# Worked example with crystals that contain silicon and their formation energy, density and mean nearest-neighbour distance

For this exercise we took 11 crystals that contain silicon and calculated their formation energy, density and mean nearest-neighbour distance with PBEsol, using VASP 6.6.1. The results are in the table. Calculations like these did not tell us whether all of these crystals can actually be made. Some of them exist only on paper.

| crystal | structure | formation energy (eV/atom) | density (g/cm³) | mean nearest-neighbour distance (Å) |
|---|---|---|---|---|
| TaSiSn | P3_212 | -0.151 | 10.5 | 2.73 |
| ZrHf2IrSi4 | Pm | -0.719 | 9.8 | 2.55 |
| Hf6CoNi3Si6 | Cm | -0.940 | 10.3 | 2.43 |
| SiC | Ama2 | 0.710 | 3.0 | 1.71 |
| Co6Ni2SiGe3 | Pm | -0.320 | 9.0 | 2.33 |
| Ba2Si3Ge | P-1 | -0.423 | 4.7 | 2.68 |
| Si5GeSnPb | Cm | 0.204 | 4.7 | 2.45 |
| Lu2Si2O7 | P2_1/m | -3.273 | 6.4 | 1.72 |
| Si7Sn | P-43m | 0.078 | 3.0 | 2.39 |
| Si7Ge3C4 | Imm2 | 0.200 | 3.9 | 2.02 |
| Si5GeC4 | I-4m2 | -0.006 | 3.6 | 1.94 |

Of all the crystals, SiC had the highest formation energy (0.710 eV/atom), while Lu2Si2O7 had the lowest (-3.273 eV/atom). As a rule, a higher density went along with a lower formation energy in this table. The rule was a tendency, and it had exceptions. The trend breaks for TaSiSn and Lu2Si2O7. Although the density of TaSiSn is higher (10.5 g/cm³, compared with 6.4 g/cm³ for Lu2Si2O7), the formation energy of TaSiSn is higher (-0.151 eV/atom, compared with -3.273 eV/atom). Si5GeSnPb was also an exception: its density was higher than that of Si5GeC4 (4.7 g/cm³ against 3.6 g/cm³), yet its formation energy was higher (0.204 eV/atom against -0.006 eV/atom).